Calculations with SCAN in VASP supplied the volume per atom and density shown below for 15 crystals that contain silicon. Mean atomic masses are derived from the formulae, not from the calculations.

<table>
<tr><th>crystal</th><th>structure</th><th>volume per atom (Å³)</th><th>mean atomic mass (u)</th><th>density (g/cm³)</th></tr>
<tr><td>Si3C</td><td>P-3m1</td><td>14.680</td><td>24.07</td><td>2.72</td></tr>
<tr><td>TiNiSi4</td><td>P2/c</td><td>13.152</td><td>36.48</td><td>4.61</td></tr>
<tr><td>CoNi2Si6</td><td>P-3m1</td><td>12.633</td><td>38.31</td><td>5.04</td></tr>
<tr><td>Co3NiSi8</td><td>I4/mmm</td><td>12.472</td><td>38.35</td><td>5.11</td></tr>
<tr><td>NiRuSi4</td><td>R-3m</td><td>13.794</td><td>45.35</td><td>5.46</td></tr>
<tr><td>Si5Sn2C</td><td>P-42m</td><td>20.090</td><td>48.73</td><td>4.03</td></tr>
<tr><td>SiGe</td><td>Cm</td><td>21.322</td><td>50.36</td><td>3.92</td></tr>
<tr><td>Ni2PtSi6</td><td>P-3m1</td><td>13.946</td><td>53.44</td><td>6.36</td></tr>
<tr><td>Si5GeSn2</td><td>P-42m</td><td>23.567</td><td>56.31</td><td>3.97</td></tr>
<tr><td>SiGe3</td><td>P3m1</td><td>22.084</td><td>61.49</td><td>4.62</td></tr>
<tr><td>CeCu2Si2</td><td>I4/mmm</td><td>15.803</td><td>64.68</td><td>6.80</td></tr>
<tr><td>La6Ag2SiGeS14</td><td>P3</td><td>23.111</td><td>66.61</td><td>4.79</td></tr>
<tr><td>Si3Sb4</td><td>P-43m</td><td>27.561</td><td>81.61</td><td>4.92</td></tr>
<tr><td>La3Si2</td><td>P4/mbm</td><td>27.992</td><td>94.58</td><td>5.61</td></tr>
<tr><td>LaIr2Si2</td><td>I4/mmm</td><td>17.207</td><td>115.90</td><td>11.18</td></tr>
</table>

A larger volume per atom generally goes with a higher mean atomic mass in this table, with some exceptions. Compared with LaIr2Si2, Si5GeSn2 has the larger volume per atom (23.567 Å³ against 17.207 Å³) and yet the lower mean atomic mass (56.31 u against 115.90 u).